# Results for sheets that contain sulfur: electron affinity, band gap and ionisation energy

This memo covers 12 sheets that contain sulfur. For each, electron affinity, band gap and ionisation energy were calculated with HSE03, using VASP 6.6.1. Before these calculations, the structures were relaxed with PBE+D3(BJ).

```
crystal	form	electron affinity (eV)	band gap (eV)	ionisation energy (eV)
WS2	2 layers	3.809	1.8	5.60
MoS2	2 layers	4.108	1.6	5.75
GaInSeS	4 layers	4.482	1.4	5.92
HfSeS	4 layers	5.002	1.1	6.11
GeSnSe2S2	single layer	5.472	0.7	6.22
Bi2S3	2 layers	5.237	1.1	6.38
Sb2S3	single layer	4.672	1.8	6.45
SnSeS	single layer	5.115	1.4	6.56
GaS	single layer	3.590	3.1	6.74
InS	single layer	4.210	2.6	6.83
PtS2	single layer	4.434	2.5	6.97
SnS2	4 layers	5.051	2.0	7.10
```

GeSnSe2S2 has the largest electron affinity in the table, at 5.472 eV. GaS has the smallest, at 3.590 eV. In most cases, a larger band gap goes with a smaller electron affinity. Compare SnS2 and MoS2. Band gap: 2.0 eV and 1.6 eV. Electron affinity: 5.051 eV and 4.108 eV. So SnS2 has the larger band gap but the larger electron affinity.